The electron affinity and ionisation energy shown here for 7 films with (111) faces were not measured but calculated, with BLYP as implemented in SIESTA. The crystal structures had been relaxed beforehand with PBEsol.

```
crystal        crystal structure                               film  electron affinity (eV)  ionisation energy (eV)
Na2S(111)                      –            11 Å, Na at the surface                    0.83                   3.489
Na4Li2S3(111)                  –            11 Å, Li at the surface                    1.77                   4.697
Ge4H(111)                      –   13 Å, H-capped, H at the surface                    3.73                   4.161
Na4Ag2S3(111)                  –            11 Å, Ag at the surface                    4.11                   4.988
Ag2O(111)                  Pn-3m                              5.4 Å                    4.34                   5.123
Ge4Cl(111)                     –  13 Å, H-capped, Cl at the surface                    5.41                   5.493
Ge4F(111)                      –   13 Å, H-capped, F at the surface                    6.67                   6.764
```

Of the crystals in the table, Ge4F(111) had the largest electron affinity, at 6.67 eV, and Na2S(111) the smallest, at 0.83 eV. Crystals with a higher ionisation energy generally also had a larger electron affinity. A comparison of Na4Li2S3(111) and Ge4H(111) gave a contrary result: Na4Li2S3(111) had a higher ionisation energy (4.697 eV, against 4.161 eV for Ge4H(111)), but its electron affinity was smaller (1.77 eV, against 3.73 eV). For the rest of the table the mean electron affinity was 5.04 eV, whereas for the 3 crystals that contain sulfur it was 2.24 eV.